Data brief: maximum zone-centre phonon frequency without LO shift and Young's modulus of crystals of space group Cm that contain sulfur

Each row is one of 13 crystals of space group Cm that contain sulfur. The columns give maximum zone-centre phonon frequency without LO shift and Young's modulus. Every value was calculated with MACE-MPA-0, using MACE.

```
crystal     max. phonon at Γ, no LO shift (cm⁻¹)  Young's modulus (GPa)
Hg4Se3S                                   214.83                   33.8
Ge3TeSeS                                  233.61                   41.4
ZnPb2Se2S                                 244.47                   16.7
Zn2CdTe2S                                 260.47                   51.1
ZnCdHg2S4                                 286.76                   47.6
TiSn3Se2S6                                303.32                   52.8
ZrSn3Se2S6                                305.93                   49.6
Zn5SeS4                                   307.39                   79.0
HfSn3Se2S6                                308.42                   51.2
NbSn3Se2S6                                310.55                   50.2
MgHgS2                                    312.78                   46.1
CoNiSiS4                                  353.29                   87.3
Al3InS6                                   450.36                   78.9
```

The trend is positive. A higher Young's modulus usually comes with a higher maximum zone-centre phonon frequency without LO shift. TiSn3Se2S6 goes against this trend. Its Young's modulus is higher than that of MgHgS2, 52.8 GPa against 46.1 GPa. Yet its maximum zone-centre phonon frequency without LO shift is lower, 303.32 cm⁻¹ against 312.78 cm⁻¹. The 8 crystals that contain selenium have a mean maximum zone-centre phonon frequency without LO shift of 278.56 cm⁻¹. The others average 332.73 cm⁻¹. By Young's modulus, Zn5SeS4 and Al3InS6 are almost equal, at 79.0 GPa and 78.9 GPa. By maximum zone-centre phonon frequency without LO shift, they are not, at 307.39 cm⁻¹ and 450.36 cm⁻¹. The series TiSn3Se2S6 303.32 cm⁻¹, ZrSn3Se2S6 305.93 cm⁻¹, HfSn3Se2S6 308.42 cm⁻¹ changes one element, moving down its group. The maximum zone-centre phonon frequency without LO shift increases every time.